The table lists extinction coefficient at 589 nm and band gap for 8 crystals of three elements. All values were obtained from r2SCAN calculations in VASP. Geometry relaxation had been carried out with PBEsol before these calculations.

\begin{tabular}{lrrr}
\hline
crystal & structure & extinction coefficient at 589 nm & band gap (eV) \\
\hline
TiAlAg6 & Pmm2 & 4.09 & 0.00 \\
CuInS2 & I-42d & 0.72 & 0.40 \\
TiAlNi6 & Pmm2 & 3.82 & 0.00 \\
TiAlCu6 & Pmm2 & 3.24 & 0.00 \\
KHS & Pmc2\_1 & 0.00 & 3.47 \\
NaHS & Pmc2\_1 & 0.00 & 3.63 \\
TiAlRu6 & Pmm2 & 4.81 & 0.00 \\
LaLuO3 & Pnma & 0.00 & 4.76 \\
\hline
\end{tabular}

The data show a tendency for band gap to be smaller where extinction coefficient at 589 nm is higher. Crystals that contain titanium (4 in total) have a mean extinction coefficient at 589 nm of 3.99, against 0.18 for the others.